Below are the shear modulus, density and volume per atom of 18 crystals of space group Amm2. They come from SevenNet-l3i5 calculations in SevenNet.

| crystal | shear modulus (GPa) | density (g/cm³) | volume per atom (Å³) |
|---|---|---|---|
| Rb3KNiHgO4 | 13 | 4.275 | 24.0 |
| MgCdS2O8 | 24 | 3.632 | 12.5 |
| Al4SbP3 | 34 | 2.929 | 22.9 |
| HfTi4Nb5Si6 | 72 | 6.542 | 15.9 |
| Ba2Fe4Se3S3 | 13 | 5.346 | 21.5 |
| TiCoSi4 | 32 | 4.551 | 13.3 |
| CaCdS2O8 | 27 | 3.661 | 13.0 |
| LaDyNi2C4 | 59 | 7.419 | 13.1 |
| Sr2ZrTiO6 | 37 | 4.926 | 13.8 |
| Nb2WCN2 | 118 | 10.304 | 11.0 |
| Fe7NiB4 | 106 | 7.583 | 9.0 |
| Mg5ZnAl2 | 9 | 2.517 | 19.9 |
| Co3Cu3Sn2 | 31 | 9.258 | 13.6 |
| Cu5AgSn2 | 19 | 8.971 | 15.3 |
| Zn3CdS3O | 17 | 4.295 | 20.3 |
| Co5Ir | 84 | 11.581 | 11.6 |
| Ta7WCN5 | 89 | 15.166 | 12.0 |
| Al10GaInAs12 | 31 | 3.882 | 24.1 |

Volume per atom and shear modulus mostly run in opposite directions. A larger volume per atom usually comes with a lower shear modulus. Compare HfTi4Nb5Si6 with MgCdS2O8. The volume per atom of HfTi4Nb5Si6 is larger, at 15.9 Å³ against 12.5 Å³. But its shear modulus is higher, at 72 GPa against 24 GPa.

The 3 crystals that contain carbon have a mean shear modulus of 89 GPa. The others have a mean of 37 GPa. Nb2WCN2 has the highest shear modulus, 118 GPa. Mg5ZnAl2 has the lowest shear modulus, 9 GPa.